**Calculated distance to the site's neighbours and change in volume per atom of point defects in crystals that contain arsenic**

The table lists the distance to the site's neighbours and change in volume per atom of 7 point defects in crystals that contain arsenic, as calculated with PBE in VASP 6.6.1.

\begin{tabular}{lrrrr}
\hline
crystal & crystal structure & defect & mean distance to neighbours (Å) & change in volume (\%) \\
\hline
AlInAs2 & R3m & 25\% Sn & 2.823 & 5.2 \\
GaIn3As4 & R3m & Pb-doped, cell of 32 atoms & 2.813 & 2.6 \\
Ta2Nb2AsP3 & C2 & 25\% Hf & 2.612 & 1.5 \\
Al4AsN3 & P-43m & Si-doped, cell of 32 atoms & 2.531 & 1.5 \\
In4As3P & Pmm2 & 8.33\% S, +3.6\% biaxial strain in the (001) plane & 2.738 & 0.3 \\
GaInAsP & Pmm2 & Cd-doped, cell of 32 atoms & 2.593 & -0.3 \\
ZnSnAs2 & I-42d & 25\% S & 2.557 & -1.3 \\
\hline
\end{tabular}

Among the listed crystals, the change in volume per atom is largest for AlInAs2 with 25% Sn, at 5.2 %, and smallest for ZnSnAs2 with 25% S, at -1.3 %. Crystals with a larger distance to the site's neighbours tend to have a larger change in volume per atom as well. An exception is found for Cd-doped GaInAsP and Si-doped Al4AsN3: the distance to the site's neighbours of Cd-doped GaInAsP is larger (2.593 Å against 2.531 Å), yet its change in volume per atom is smaller (-0.3 % against 1.5 %).